Crystals that contain copper compared by mean nearest-neighbour distance and density

The table below lists the mean nearest-neighbour distance and density of 15 crystals that contain copper, calculated with PBEsol in the unnamed code.

```
crystal              mean nearest-neighbour distance (Å)  density (g/cm³)
Cu4SiP10 (R3m)                                     2.216            4.025
CdCu2SiS4 (Aem2)                                   2.220            4.337
Cu2AgRh (Heusler)                                  2.580           10.614
CuAg2Se3C3N3 (Cm)                                  1.555            3.651
Ni3Cu3Sn2 (P-6m2)                                  2.560            9.617
Cs2InCuO2 (C2/m)                                   2.273            4.354
NbCu (I4_1/amd)                                    2.671            8.869
Sr2CaMgCu4P4 (C2/m)                                2.528            4.696
Al2CuAsSe2 (I-4m2)                                 2.411            4.449
Al2CuAuS4 (I-4)                                    2.293            4.790
Ta2CuW (P4/mmm)                                    2.727           16.158
CaCu2O3 (Pmmn)                                     1.918            4.920
AlCu2Ag (P-6m2)                                    2.439            6.907
Co3Cu5 (P-6m2)                                     2.283            8.605
SrCu2Pb3O6 (C2)                                    2.137            8.808
```

There is a broad tendency for the density to follow the mean nearest-neighbour distance, so that a larger mean nearest-neighbour distance mostly comes with a higher density. Among the crystals that break the pattern are Al2CuAsSe2 and SrCu2Pb3O6, where a larger mean nearest-neighbour distance for Al2CuAsSe2 (2.411 Å against 2.137 Å) goes with a lower density (4.449 g/cm³ against 8.808 g/cm³). No crystal here exceeds Ta2CuW in density, and none falls below CuAg2Se3C3N3, whose value of 3.651 g/cm³ compares with 16.158 g/cm³ for Ta2CuW.